### Computed mean nearest-neighbour distance, density of states near the Fermi level and Fermi velocity for crystals that contain aluminium

The following table gives the mean nearest-neighbour distance, density of states near the Fermi level and Fermi velocity of 13 crystals that contain aluminium, as calculated with PBEsol in SIESTA 5.4.2.

```
crystal   structure  mean nearest-neighbour distance (Å)  DOS within 0.2 eV of the Fermi level (states/eV per atom)  mean Fermi velocity (×10⁵ m/s)
AlP        P6_3/mmc                               2.3629                                                      0.176                           4.308
AlNiRh         P3m1                               2.4743                                                      0.599                           4.335
AlGaNi2     Heusler                               2.4898                                                      0.430                           7.108
AlCu3    Cu3Au type                               2.5722                                                      0.292                          10.972
AlCuRh2        Pmm2                               2.5852                                                      0.556                           4.509
TiAlPt2      P4/mmm                               2.6697                                                      0.733                           3.607
ZrAlCu2     Heusler                               2.6708                                                      0.309                           7.234
Al3Mo        I4/mmm                               2.6791                                                      0.773                           3.044
TiAl2      fluorite                               2.6843                                                      0.654                           4.099
TiAl2Mo        Pmmm                               2.7042                                                      0.562                           3.961
Nb2AlCu        Pmmm                               2.7127                                                      0.658                           3.928
Al3Cu    Cu3Au type                               2.7454                                                      0.351                          12.906
LuAl3    Cu3Au type                               2.9261                                                      0.310                           7.552
```

The density of states near the Fermi level and the Fermi velocity tended to move in opposite directions: where the density of states near the Fermi level was higher, the Fermi velocity was usually lower. A comparison of Al3Cu and AlP gave a contrary result: Al3Cu had a higher density of states near the Fermi level (0.351 states/eV per atom, against 0.176 states/eV per atom for AlP), but its Fermi velocity was higher (12.906 ×10⁵ m/s, against 4.308 ×10⁵ m/s). Averaged over the 5 crystals that contain copper, the Fermi velocity was 7.910 ×10⁵ m/s, compared with 4.752 ×10⁵ m/s for the remaining crystals. The Fermi velocity ranged from 3.044 ×10⁵ m/s for Al3Mo to 12.906 ×10⁵ m/s for Al3Cu.